The table below holds the elastic constant C11, transverse speed of sound and basal-plane lattice thermal conductivity at 300 K of 16 crystals that contain selenium, obtained from PET-OMAD-S calculations performed in UPET.

```
crystal              C11 (GPa)  transverse speed of sound (km/s)  basal-plane lattice thermal conductivity at 300 K (W/(m K))
Cd2HgSe3 (P3m1)          75.15                              1.48                                                         1.72
KInSe2 (I4/mcm)          37.19                              1.63                                                         0.83
MgAg2SnSe4 (I-42m)       59.14                              1.64                                                         0.73
Zn2HgTe2Se (I-4m2)       80.73                              1.75                                                         1.72
Bi2SeO2 (I4/mmm)        181.40                              1.77                                                         2.93
BeCd2Se3 (P3m1)          76.13                              1.86                                                         3.33
InCuSe2 (I-42d)          74.34                              1.86                                                         5.58
MgCdSeS (P3m1)           73.67                              1.87                                                         8.26
RbLaSe2 (R-3m)           57.71                              1.90                                                         2.01
SiSe2 (I-42d)            40.26                              1.92                                                         2.96
Mg2Zn2CdSe5 (I-4m2)      83.66                              2.00                                                         7.33
NaInSe2 (R-3m)           81.35                              2.11                                                         2.11
GeSe (R3m)               98.68                              2.15                                                         4.51
CsScSe2 (R-3m)           71.90                              2.26                                                         2.69
Sr2CaSe3 (P-3m1)         81.45                              2.53                                                         7.21
Be4Te3Se (P-4m2)        125.43                              2.90                                                        51.39
```

Crystals with a higher basal-plane lattice thermal conductivity at 300 K tend to have a higher transverse speed of sound as well. MgCdSeS departs from this trend: its basal-plane lattice thermal conductivity at 300 K of 8.26 W/(m K) exceeds the 2.69 W/(m K) of CsScSe2, yet its transverse speed of sound of 1.87 km/s is lower than the 2.26 km/s of CsScSe2. The basal-plane lattice thermal conductivity at 300 K spans from 0.73 W/(m K) for MgAg2SnSe4 to 51.39 W/(m K) for Be4Te3Se.